The table lists the shear modulus and transverse speed of sound of 13 crystals that contain bismuth. All values were calculated with PET-MAD-S 1.6 in UPET.

| crystal | shear modulus (GPa) | transverse speed of sound (km/s) |
|---|---|---|
| RbK3Bi8 (P-4m2) | 10.3 | 1.2 |
| Li4Ag2BiSb (P4/mmm) | 17.1 | 1.6 |
| Cs2AgBiSb2 (P-4m2) | 7.2 | 1.1 |
| Sr6BiSbN2 (Fm-3m) | 37.4 | 2.7 |
| Ca2Bi (I4/mmm) | 24.9 | 2.3 |
| InAg6Bi (Pmm2) | 18.3 | 1.3 |
| Ca3Ag3BiP2 (P-6) | 34.5 | 2.4 |
| Zn6Bi3As (R-3m) | 6.5 | 1.0 |
| LaOs4Bi12 (Im-3) | 42.2 | 1.9 |
| PtBi2 (I4/mmm) | 5.2 | 0.6 |
| Ag3Bi2AsSe6 (P-3m1) | 20.0 | 1.6 |
| AlInBiP (Pmm2) | 25.2 | 2.1 |
| RbZnBi (P4/nmm) | 11.8 | 1.4 |

Crystals with a higher transverse speed of sound mostly have a higher shear modulus as well. The tendency does not hold for Ca2Bi and LaOs4Bi12. Although the transverse speed of sound of Ca2Bi is higher (2.3 km/s against 1.9 km/s), its shear modulus is lower (24.9 GPa against 42.2 GPa). At 2.7 km/s, the transverse speed of sound of Sr6BiSbN2 is the highest in the set. The transverse speed of sound of PtBi2 is the lowest, at 0.6 km/s.